## Computed bulk modulus and volume per atom for crystals of space group Pnma

We calculated the bulk modulus and volume per atom of 6 crystals of space group Pnma. The calculations used MACE-MPA-0 and were run in MACE.

| crystal | bulk modulus (GPa) | volume per atom (Å³) |
|---|---|---|
| TiTaSi | 175.86 | 16.1 |
| HfTaSi | 182.96 | 17.4 |
| ZrTaSi | 163.11 | 17.9 |
| CaOsS3 | 74.37 | 18.5 |
| CuPSe | 53.68 | 19.7 |
| TlSbS3 | 18.31 | 25.4 |

The bulk modulus ranges from 18.31 GPa for TlSbS3 to 182.96 GPa for HfTaSi. In general, a higher bulk modulus goes with a smaller volume per atom. Compare HfTaSi with TiTaSi. The bulk modulus is 182.96 GPa for HfTaSi and 175.86 GPa for TiTaSi. The volume per atom is 17.4 Å³ for HfTaSi and 16.1 Å³ for TiTaSi, so it is larger for the crystal with the higher bulk modulus. The series TiTaSi 175.86 GPa, ZrTaSi 163.11 GPa, HfTaSi 182.96 GPa replaces one element by the next one down its group. The bulk modulus neither rises nor falls all the way.